The table contains 6 point defects in crystals that contain antimony. For each crystal it shows the maximum gap near the Fermi level, distance to the site's neighbours and change in volume per atom, calculated with r2SCAN in VASP.

```
crystal  crystal structure                      defect  max. gap near the Fermi level (eV)  mean distance to neighbours (Å)  change in volume (%)
ScNiSb        half-Heusler                    12.5% Hf                               0.411                           2.5873                 -0.22
BaCdSbF             P4/nmm                    12.5% Te                               0.491                           3.0557                  0.45
Al2SbAs                R3m  Ge-doped, cell of 28 atoms                               0.898                           2.4466                 -1.82
CoSb3                 Im-3                    12.5% Ru                               0.309                           2.5890                  1.23
NaCdSb                Pnma                    12.5% Te                               0.294                           3.2417                  0.66
AlSb              wurtzite  Pb-doped, cell of 36 atoms                               0.267                           2.9489                  1.89
```

- The table shows a tendency for the maximum gap near the Fermi level to decrease as the change in volume per atom increases. Some crystals do not fit this tendency.
- BaCdSbF with 12.5% Te and ScNiSb with 12.5% Hf do not follow this tendency. BaCdSbF with 12.5% Te has the larger change in volume per atom (0.45 % against -0.22 %), but its maximum gap near the Fermi level is larger (0.491 eV against 0.411 eV).
- Among these crystals, the maximum gap near the Fermi level ranges from 0.267 eV for Pb-doped AlSb to 0.898 eV for Ge-doped Al2SbAs.